# Computed ionisation energy and minimum direct gap for a set of films that contain aluminium

Here we look at 15 films that contain aluminium. Their ionisation energy and minimum direct gap, as listed below, are results of calculations with PBE, performed in VASP.

\begin{tabular}{lrrrr}
\hline
crystal & crystal structure & film & ionisation energy (eV) & minimum direct gap (eV) \\
\hline
AlGaO3(0001) & R-3 & 8.9 Å & 6.54 & 3.456 \\
AlIn2AsP2(11-20) & P3m1 & 10.4 Å & 5.26 & 1.251 \\
AlGa2SbP2(11-20) & P3m1 & 8.1 Å & 5.04 & 1.275 \\
Al2Ga2SiO8(001) & C2/m & 15.0 Å & 6.63 & 1.671 \\
TaAlO4(010) & Pbcn & 17.1 Å & 6.95 & 3.282 \\
Al3In2Sb5(11-20) & R3m & 4.5 Å & 5.01 & 1.392 \\
Al2CO(010) & Ima2 & 7.8 Å & 4.19 & 0.573 \\
AlGaInAs3(010) & Imm2 & 8.3 Å & 5.01 & 1.110 \\
Al4Bi2SbP(11-20) & P3m1 & 8.7 Å & 4.71 & 1.078 \\
NaLiAl2S4(11-20) & P3m1 & 3.8 Å & 6.09 & 3.119 \\
Al2GaP3(100) & I-4m2 & 7.8 Å & 5.64 & 1.788 \\
AlGaSbAs(010) & Cm & 8.4 Å & 4.93 & 1.199 \\
Al2GaAs2N(100) & Imm2 & 7.6 Å & 5.20 & 1.336 \\
Sc2AlInN4(010) & C2/m & 4.8 Å & 3.83 & 0.280 \\
Al5AsP3N(100) & – & 8 Å, N at the surface & 5.17 & 1.455 \\
\hline
\end{tabular}

When we compare ionisation energy and minimum direct gap, we find that the two tend to rise together: a higher ionisation energy mostly goes with a larger minimum direct gap. Not every crystal fits this picture. For AlIn2AsP2(11-20) the ionisation energy is 5.26 eV, which is higher than the 5.01 eV of Al3In2Sb5(11-20), but for Al3In2Sb5(11-20) the minimum direct gap is 1.392 eV, and that of AlIn2AsP2(11-20), 1.251 eV, is smaller. A similar ionisation energy does not imply a similar minimum direct gap, as AlGaO3(0001) (6.54 eV, 3.456 eV) and Al2Ga2SiO8(001) (6.63 eV, 1.671 eV) show.